## Density and bulk modulus computed for crystals that contain aluminium

The table lists 17 crystals that contain aluminium with their density and bulk modulus. Every value comes from my SevenNet-0 calculations in SevenNet 0.13.0.

\begin{tabular}{lrr}
\hline
crystal & density (g/cm³) & bulk modulus (GPa) \\
\hline
Rb2Al2BiSbO7 (P3m1) & 4.43 & 39 \\
AlIn4BiP4 (Cm) & 4.95 & 49 \\
Al5Sb2As3 (Imm2) & 3.87 & 59 \\
Al4SbAs3 (P-43m) & 3.78 & 61 \\
Al2Ga3InAs2N4 (Cm) & 5.27 & 80 \\
AlCoRh2 (P-3m1) & 9.22 & 103 \\
TiTaAl4 (Imma) & 5.78 & 113 \\
AlGa4PN4 (Imm2) & 4.91 & 115 \\
Al2CuIr (P3m1) & 8.92 & 118 \\
Zr2AlC (P6\_3/mmc) & 5.23 & 121 \\
TaNb2Al7Cu2 (Cm) & 6.09 & 145 \\
La2AlInO6 (R-3) & 6.69 & 148 \\
Al4NiAgIr2 (Cmmm) & 9.69 & 157 \\
AlIn3O6 (R32) & 6.44 & 161 \\
AlCu2Mo (F-43m) & 7.68 & 169 \\
AlRu2Si (P4/mmm) & 8.22 & 242 \\
AlW2Mo3 (Pm) & 11.88 & 248 \\
\hline
\end{tabular}

As far as I can see, density and bulk modulus tend to rise together here. AlCoRh2 and TaNb2Al7Cu2 don't fit the trend. Although AlCoRh2 has the higher density (9.22 g/cm³ versus 6.09 g/cm³), its bulk modulus is lower: 103 GPa against 145 GPa.

One caveat: calculations of this sort cannot confirm that every crystal here can be made, and some are only known on paper.